Computed mean nearest-neighbour distance and density of states near the Fermi level for single layers

Listed below are 7 single layers with their mean nearest-neighbour distance and density of states near the Fermi level, each worked out in GPAW 26.7.0 with LDA.

```
crystal,mean nearest-neighbour distance (Å),DOS within 0.2 eV of the Fermi level (states/eV per atom)
In2GeTe3S,2.7612,0.3
Ga2Te2Se,2.6405,0.4
TaTeSe,2.6275,0.9
TiWSe4,2.5057,0.5
TaSnSe2S2,2.4969,0.4
Nb2SeS3,2.4588,0.8
B2TeC,1.7783,0.3
```

For these crystals, the density of states near the Fermi level and the mean nearest-neighbour distance appear to vary independently of each other. No crystal here goes above the mean nearest-neighbour distance of In2GeTe3S, which is 2.7612 Å, or below that of B2TeC, which is 1.7783 Å.